For 13 tantalum-doped crystals that contain nitrogen, the substitution energy, change in volume per atom and distance to the site's neighbours were calculated with r2SCAN, using VASP 6.6.1, and are given below.

```json
[
  {"crystal": "Zr3HfN4", "crystal structure": "Pm-3m", "defect": "Ta-doped, cell of 32 atoms", "substitution energy (eV)": 1.925, "change in volume (%)": -0.48, "mean distance to neighbours (Å)": 2.31},
  {"crystal": "Hf5N4", "crystal structure": "R-3m", "defect": "Ta-doped, cell of 36 atoms", "substitution energy (eV)": 1.902, "change in volume (%)": -0.42, "mean distance to neighbours (Å)": 2.28},
  {"crystal": "Zr2NbC2N", "crystal structure": "P-3m1", "defect": "Ta-doped, cell of 24 atoms", "substitution energy (eV)": -0.091, "change in volume (%)": -0.13, "mean distance to neighbours (Å)": 2.26},
  {"crystal": "Zr2Hf2CN3", "crystal structure": "R-3m", "defect": "Ta-doped, cell of 32 atoms", "substitution energy (eV)": 1.925, "change in volume (%)": -0.82, "mean distance to neighbours (Å)": 2.26},
  {"crystal": "Zr2HfN3", "crystal structure": "P-3m1", "defect": "Ta-doped, cell of 24 atoms", "substitution energy (eV)": 2.013, "change in volume (%)": -1.12, "mean distance to neighbours (Å)": 2.26},
  {"crystal": "WMo7N8", "crystal structure": "Pmm2", "defect": "Ta-doped, cell of 32 atoms", "substitution energy (eV)": -1.285, "change in volume (%)": 0.46, "mean distance to neighbours (Å)": 2.23},
  {"crystal": "ZrTi2N3", "crystal structure": "P-3m1", "defect": "Ta-doped, cell of 24 atoms", "substitution energy (eV)": 1.595, "change in volume (%)": -1.11, "mean distance to neighbours (Å)": 2.21},
  {"crystal": "ZrHfN", "crystal structure": "Pmn2_1", "defect": "Ta-doped, cell of 24 atoms", "substitution energy (eV)": 0.657, "change in volume (%)": -1.36, "mean distance to neighbours (Å)": 2.20},
  {"crystal": "W4MoN5", "crystal structure": "P-6m2", "defect": "Ta-doped, cell of 40 atoms", "substitution energy (eV)": -2.508, "change in volume (%)": 0.47, "mean distance to neighbours (Å)": 2.20},
  {"crystal": "NbCrN", "crystal structure": "P4/nmm", "defect": "Ta-doped, cell of 24 atoms", "substitution energy (eV)": 0.018, "change in volume (%)": -0.03, "mean distance to neighbours (Å)": 2.17},
  {"crystal": "Nb4Al2CN", "crystal structure": "P-3m1", "defect": "Ta-doped, cell of 32 atoms", "substitution energy (eV)": 0.013, "change in volume (%)": -0.09, "mean distance to neighbours (Å)": 2.15},
  {"crystal": "VMoN2", "crystal structure": "P-6m2", "defect": "Ta-doped, cell of 36 atoms", "substitution energy (eV)": 0.391, "change in volume (%)": 1.44, "mean distance to neighbours (Å)": 2.14},
  {"crystal": "V2CN", "crystal structure": "P4/mmm", "defect": "Ta-doped, cell of 32 atoms", "substitution energy (eV)": 0.128, "change in volume (%)": 2.03, "mean distance to neighbours (Å)": 2.12}
]
```

Of the crystals in the table, Ta-doped Zr2HfN3 had the highest substitution energy, at 2.013 eV, and Ta-doped W4MoN5 the lowest, at −2.508 eV. Where the substitution energy was higher, the change in volume per atom was usually smaller. One counterexample was Ta-doped VMoN2, whose substitution energy of 0.391 eV was higher than that of Ta-doped Zr2NbC2N, at −0.091 eV. Its change in volume per atom, 1.44 %, was nevertheless larger than the −0.13 % found for Ta-doped Zr2NbC2N. A mean substitution energy of −1.134 eV was found for the 3 crystals that contain molybdenum, compared with 1.008 eV for the remaining ones.